For 15 crystals of space group Cm, I calculated the minimum optical phonon frequency, transverse speed of sound and Young's modulus with PBEsol in GPAW, and the results are in the table below.

```
crystal	min. optical phonon at Γ (cm⁻¹)	transverse speed of sound (km/s)	Young's modulus (GPa)
ZnInAgTe3	30	1.7	45.74
Ge4TeSeS2	36	1.8	46.58
ZnCd3Se4	34	1.8	47.45
GaIn3Sb2As2	35	2.1	65.11
In3SbAsP	44	2.2	67.76
AlIn2Sb2P	46	2.3	69.88
Ge3Te2S	52	2.3	76.98
Al2InBiP2	50	2.6	83.28
Al2InSbP2	65	3.0	89.83
AlGa3SbAs3	50	2.8	95.26
Al2InAsP2	78	3.2	99.49
Al6As5P	73	3.4	102.37
Si2Ge3Sn	61	3.2	114.57
SiGe11	57	3.1	120.76
TaNbP4	157	4.0	281.53
```

On the whole, the Young's modulus rises with the transverse speed of sound in this table. Al6As5P doesn't follow this. Its transverse speed of sound is higher than that of SiGe11 (3.4 km/s against 3.1 km/s), yet its Young's modulus, 102.37 GPa, is lower than the 120.76 GPa of SiGe11. Of all the crystals here, TaNbP4 has the highest transverse speed of sound (4.0 km/s) and ZnInAgTe3 the lowest (1.7 km/s).